**Table of densities of states near the Fermi level for crystals of three elements**

The table lists the densities of states near the Fermi level of 7 crystals of three elements, calculated with rev-vdW-DF2 in CP2K. All structures had been relaxed with r2SCAN before these calculations. The mean atomic mass is not a computed result. It follows from the chemical formula.

| crystal | mean atomic mass (u) | DOS within 0.2 eV of the Fermi level (states/eV per atom) |
|---|---|---|
| ScBP2 (P-3m1) | 29.43 | 0.3 |
| ZrTi2C3 (Immm) | 37.17 | 0.2 |
| HfTi3Si4 (Pmmm) | 54.30 | 0.6 |
| Zr2SnC (P6_3/mmc) | 78.29 | 0.4 |
| SrZn2Sb2 (P-3m1) | 92.38 | 0.0 |
| NbPtRu2 (P4/mmm) | 122.53 | 0.8 |
| LaIr3Si2 (P6/mmm) | 128.62 | 0.2 |

At the two ends of the range in density of states near the Fermi level stand NbPtRu2, with 0.8 states/eV per atom, and SrZn2Sb2, with 0.0 states/eV per atom. Within this set, the mean atomic mass does not follow the density of states near the Fermi level in any recognizable way.